## Summary of defect formation energy and density of states near the Fermi level for point defects in crystals that contain titanium

For 15 point defects in crystals that contain titanium, the defect formation energy and density of states near the Fermi level were calculated with rev-vdW-DF2, using Quantum ESPRESSO. The results are given in the table below.

```
crystal	crystal structure	defect	defect formation energy (eV)	DOS within 0.4 eV of the Fermi level (states/eV per atom)
TiPtS4	P-3m1	Pt interstitial, cell of 25 atoms	0.8	0.362
TiMoSe2S2	P3m1	Se vacancy (next to 3 Mo), cell of 23 atoms	3.1	0.439
TiWMo2S8	P-6m2	Ar interstitial, cell of 37 atoms	1.8	0.171
TiMo3Se4S4	Pmm2	Mo-on-Se antisite (next to 2 Mo and 1 Ti), cell of 24 atoms	3.1	0.310
TiTe2	CdI2 type	Te vacancy, cell of 26 atoms	2.3	0.639
TiWMo2Te8	P3m1	Te vacancy (site 8 of 8), cell of 35 atoms	2.4	0.405
Ti2SeSO	P-6m2	Ti vacancy (3-fold site), cell of 29 atoms	2.5	0.476
TiMoTe2S2	P3m1	Ti-on-Mo antisite, cell of 24 atoms	-1.0	0.652
TiSn2Se6	C2/m	Se vacancy (next to 3 Sn), cell of 26 atoms	0.6	0.321
TiWTe2Se2	P-6m2	Se-on-Te antisite, cell of 24 atoms	-0.9	0.448
TiMoS4	P-6m2	Mo-on-Ti antisite, cell of 24 atoms	1.5	0.338
TiWSe4	P-6m2	Se vacancy (next to 3 Ti), cell of 23 atoms	1.5	0.296
TiPtSe2S2	P-3m1	S-on-Pt antisite, cell of 24 atoms	1.4	0.401
TiMo3S8	P-6m2	S vacancy (site 4 of 4), cell of 35 atoms	3.3	0.204
TiMoSeS3	P3m1	Mo-on-Se antisite (next to 3 Mo), cell of 36 atoms	3.6	0.469
```

Knowing the density of states near the Fermi level of a crystal in this table says little about its defect formation energy. The highest defect formation energy in the table belongs to the Mo-on-Se antisite in TiMoSeS3 (3.6 eV), and the lowest belongs to the Ti-on-Mo antisite in TiMoTe2S2 (-1.0 eV).

Defect energies are for neutral defects, with atoms exchanged with the pure elements.